**The surface energy and mean nearest-neighbour distance of films that contain gallium**

The table below lists the surface energy and mean nearest-neighbour distance of 8 films that contain gallium, as calculated with PET-MAD-S 1.6 in UPET.

| crystal | crystal structure | film | surface energy (J/m²) | mean nearest-neighbour distance (Å) |
|---|---|---|---|---|
| AlGaO3(11-20) | R-3 | 4.9 Å | 1.8 | 1.8268 |
| AlGa4N5(100) | I-4 | 3.5 Å | 3.1 | 1.8911 |
| LaGaO3(100) | Pnma | 5.5 Å | 1.2 | 1.9981 |
| Al3GaAs3P(11-20) | R3m | 8.0 Å | 0.8 | 2.3964 |
| AlGaSbP(11-20) | R3m | 6.1 Å | 0.7 | 2.4186 |
| Ga6Sb3AsP2(10-10) | P31m | 12.5 Å | 0.5 | 2.4367 |
| Al2GaIn2Sb5(11-20) | R3m | 4.5 Å | 0.5 | 2.6714 |
| LiGaAg2(110) | Heusler | 8.8 Å | 0.8 | 2.6890 |

The surface energy and the mean nearest-neighbour distance generally moved in opposite directions: a higher surface energy mostly went with a smaller mean nearest-neighbour distance. This tendency did not hold for LiGaAg2(110) and Ga6Sb3AsP2(10-10). Although LiGaAg2(110) had the higher surface energy (0.8 J/m² against 0.5 J/m²), its mean nearest-neighbour distance of 2.6890 Å was larger than the 2.4367 Å of Ga6Sb3AsP2(10-10). Splitting the table gave a mean surface energy of 0.6 J/m² for the 3 crystals that contain antimony and of 1.5 J/m² for the others.